Using VASP 6.6.1 with PBEsol, we computed the minimum direct gap and maximum zone-centre phonon frequency without LO shift of 12 crystals of four elements. The results are listed in the table.

| crystal | structure | minimum direct gap (eV) | max. phonon at Γ, no LO shift (cm⁻¹) |
|---|---|---|---|
| CdCu2SiTe4 | I-42m | 0.39 | 350.32 |
| ZrHfSe2O2 | Pmm2 | 0.65 | 474.05 |
| Hf2CoAuSn2 | R3m | 0.97 | 253.71 |
| AlCuSeS | Pmm2 | 1.03 | 420.27 |
| YSc2Ga2N5 | R-3m | 1.50 | 638.27 |
| YAl2Ga3N6 | P-4m2 | 1.73 | 749.53 |
| Mg2ZnCdO4 | P4mm | 2.09 | 565.67 |
| Rb2AlInSe4 | I-42m | 2.10 | 346.20 |
| ScPb2SbO6 | Fm-3m | 2.67 | 799.58 |
| KAs4IO6 | P6/mmm | 2.92 | 768.43 |
| Ca2ZnCl2O2 | I4/mmm | 3.08 | 596.57 |
| Cs2YAgBr6 | Fm-3m | 3.62 | 194.90 |

Of all the crystals in the table, Cs2YAgBr6 had the largest minimum direct gap (3.62 eV), and CdCu2SiTe4 had the smallest minimum direct gap (0.39 eV). Within this set of crystals, minimum direct gap and maximum zone-centre phonon frequency without LO shift showed no clear connection.